### Worked example: elastic constant C11, elastic constant C12 and maximum zone-centre phonon frequency without LO shift of crystals that contain selenium

Here we look at 11 crystals that contain selenium. Their elastic constant C11, elastic constant C12 and maximum zone-centre phonon frequency without LO shift were calculated with MACE-MPA-0+D3(BJ), using MACE 0.3.16, and are collected in the table. Keep in mind that the mean atomic mass needs no calculation of this kind, since the formula alone fixes it.

<table>
<tr><th>crystal</th><th>structure</th><th>C11 (GPa)</th><th>C12 (GPa)</th><th>max. phonon at Γ, no LO shift (cm⁻¹)</th><th>mean atomic mass (u)</th></tr>
<tr><td>MnBi2Te2Se2</td><td>R3m</td><td>68.99</td><td>27.13</td><td>180.11</td><td>126.58</td></tr>
<tr><td>BaSrSeO</td><td>P4/mmm</td><td>95.16</td><td>42.14</td><td>187.50</td><td>79.98</td></tr>
<tr><td>TiSn3Se8</td><td>P-3m1</td><td>96.62</td><td>29.38</td><td>234.44</td><td>86.31</td></tr>
<tr><td>AlInSe3</td><td>R32</td><td>105.07</td><td>64.83</td><td>270.61</td><td>75.74</td></tr>
<tr><td>In2SeS</td><td>P-3m1</td><td>73.65</td><td>27.66</td><td>274.75</td><td>85.17</td></tr>
<tr><td>NbCu3Te3Se</td><td>R3m</td><td>70.29</td><td>21.37</td><td>286.64</td><td>93.16</td></tr>
<tr><td>Al3GaSe6</td><td>R3</td><td>126.75</td><td>62.34</td><td>312.94</td><td>62.45</td></tr>
<tr><td>Zn3Hg3SeS5</td><td>P3m1</td><td>80.64</td><td>47.86</td><td>321.89</td><td>86.43</td></tr>
<tr><td>MoSeS</td><td>P-3m1</td><td>243.13</td><td>52.18</td><td>424.68</td><td>68.99</td></tr>
<tr><td>MgAl2Se2S2</td><td>R-3m</td><td>96.36</td><td>37.60</td><td>566.03</td><td>42.90</td></tr>
<tr><td>CsNaSeO4</td><td>P-3m1</td><td>41.63</td><td>25.41</td><td>878.11</td><td>42.70</td></tr>
</table>

The highest maximum zone-centre phonon frequency without LO shift in the table is that of CsNaSeO4, at 878.11 cm⁻¹. At the other end stands MnBi2Te2Se2, with 180.11 cm⁻¹. If we order the crystals by mean atomic mass, the maximum zone-centre phonon frequency without LO shift mostly falls along the list. Check NbCu3Te3Se and BaSrSeO for yourself. NbCu3Te3Se has the higher mean atomic mass (93.16 u, against 79.98 u for BaSrSeO), yet its maximum zone-centre phonon frequency without LO shift (286.64 cm⁻¹) is higher than that of BaSrSeO (187.50 cm⁻¹).